We calculated the mean nearest-neighbour distance, density of states near the Fermi level, density and Fermi velocity of 10 crystals that contain lead with PBE in VASP 6.6.1. The table gives the values.

| crystal | structure | mean nearest-neighbour distance (Å) | DOS within 0.2 eV of the Fermi level (states/eV per atom) | density (g/cm³) | mean Fermi velocity (×10⁵ m/s) |
|---|---|---|---|---|---|
| ZnPb3 | Fm-3m | 3.34 | 0.5 | 9.93 | 10.06 |
| SiSnPbC | Pmm2 | 2.22 | 0.3 | 6.41 | 8.65 |
| VSnPbC | Pmm2 | 2.25 | 0.6 | 7.06 | 2.91 |
| GePb | I-4m2 | 2.98 | 0.5 | 8.80 | 11.18 |
| MoSnPbC | P3m1 | 2.27 | 0.7 | 8.37 | 4.50 |
| Zn2PbBi | Pm | 2.83 | 0.4 | 9.29 | 9.40 |
| GaPb | CsCl type | 3.23 | 0.5 | 8.84 | 13.26 |
| SnPb | CsCl type | 3.39 | 0.6 | 9.00 | 12.18 |
| CuPbSe2 | P4/mmm | 2.82 | 0.6 | 7.47 | 4.92 |
| GePbBiP | R3m | 2.73 | 0.4 | 6.75 | 6.84 |

In this set, the Fermi velocity was highest for GaPb, with 13.26 ×10⁵ m/s, and lowest for VSnPbC, with 2.91 ×10⁵ m/s. The mean nearest-neighbour distance and the Fermi velocity mostly rose together: crystals with a larger mean nearest-neighbour distance generally showed a higher Fermi velocity. Comparing MoSnPbC with SiSnPbC went against the tendency: the mean nearest-neighbour distance of MoSnPbC was larger (2.27 Å against 2.22 Å), yet its Fermi velocity was lower (4.50 ×10⁵ m/s against 8.65 ×10⁵ m/s). Splitting the table gave a mean Fermi velocity of 5.35 ×10⁵ m/s for the 3 crystals that contain carbon and of 9.69 ×10⁵ m/s for the rest. Although their mean nearest-neighbour distance was almost equal, at 2.22 Å for SiSnPbC and 2.25 Å for VSnPbC, the Fermi velocity differed clearly, with 8.65 ×10⁵ m/s for SiSnPbC and 2.91 ×10⁵ m/s for VSnPbC.